For 13 crystals of three elements, the maximum zone-centre phonon frequency without LO shift and basal-plane phonon-limited resistivity at 300 K were calculated with PBEsol in the unnamed code. The values are collected in the following table.

```
crystal   structure  max. phonon at Γ, no LO shift (cm⁻¹)  basal-plane phonon-limited resistivity at 300 K (μΩ cm)
SrGa2Ag3     P6/mmm                                 191.0                                                     31.2
TaNbGe         P3m1                                 277.4                                                     27.4
Al2CuRu3      P-3m1                                 351.9                                                     24.5
LiAgGe     P6_3/mmc                                 359.8                                                     23.6
SrAl2Ga2      P-3m1                                 260.0                                                     23.2
HfNbC2       P4/mmm                                 627.0                                                     21.5
HfTiC2     I4_1/amd                                 634.9                                                     18.1
TiTaW2         P4mm                                 280.6                                                     15.4
Ti3GaC2    P6_3/mmc                                 673.3                                                     12.7
NbWSi4       P4/mmm                                 407.1                                                     12.2
AgAuSn2       P-3m1                                 174.9                                                      9.8
InCu2Sn       P-6m2                                 227.7                                                      5.2
NiCu2Ag      I4/mmm                                 249.1                                                      2.9
```

The values in the table reveal no clear connection between basal-plane phonon-limited resistivity at 300 K and maximum zone-centre phonon frequency without LO shift. Averaged over the 3 crystals that contain copper, the basal-plane phonon-limited resistivity at 300 K is 10.9 μΩ cm. For the remaining crystals the mean is 19.5 μΩ cm. Among these crystals, SrGa2Ag3 has the highest basal-plane phonon-limited resistivity at 300 K, at 31.2 μΩ cm, and NiCu2Ag the lowest, at 2.9 μΩ cm.